What follows are the calculated Fermi velocities of 6 crystals that contain titanium. The method was N12-SX, and the program was VASP 6.6.1. Before these calculations, the structures had already been relaxed with r2SCAN. The mean atomic mass comes from the formula alone, not from the calculations.

| crystal | mean atomic mass (u) | mean Fermi velocity (×10⁵ m/s) |
|---|---|---|
| TiMoC2 (R-3m) | 41.96 | 6.77 |
| Zr2TiAl (P4/mmm) | 64.32 | 4.44 |
| TiSi (Cmcm) | 37.98 | 4.45 |
| TiWSiC (R3m) | 67.95 | 4.79 |
| Zr2TiIn (P4/mmm) | 86.28 | 4.54 |
| Zr2TiZn (P4/mmm) | 73.92 | 4.23 |

In this table, the mean atomic mass and the Fermi velocity show no clear relation.